Using UPET, the formation energy and mean nearest-neighbour distance of the 12 crystals of the Cu3Au type collected in this table were computed with PET-OMat-S. The column of mean atomic masses is derived from the formulas rather than computed.

```
crystal  mean atomic mass (u)  formation energy (eV/atom)  mean nearest-neighbour distance (Å)
LiSc3                   35.45                        0.22                               3.2116
CoCu3                   62.39                        0.18                               2.5433
CuMo3                   87.85                        0.19                               2.7552
TiRh3                   89.15                       -0.63                               2.7200
CaAg3                   90.92                       -0.14                               3.1155
CuRu3                   91.69                        0.36                               2.6720
GdSn3                  128.34                       -0.49                               3.3502
CuW3                   153.77                        0.29                               2.7742
NbW3                   161.11                        0.48                               2.8915
AgIr3                  171.13                        0.46                               2.7782
Pt3Ru                  171.58                        0.07                               2.7780
Pt3Sn                  175.99                       -0.38                               2.8704
```

For these entries, knowing the mean nearest-neighbour distance does not allow the mean atomic mass to be judged in any clear way. For CuMo3 and AgIr3, the mean nearest-neighbour distance is nearly identical (2.7552 Å and 2.7782 Å), whereas the mean atomic mass differs markedly (87.85 u and 171.13 u).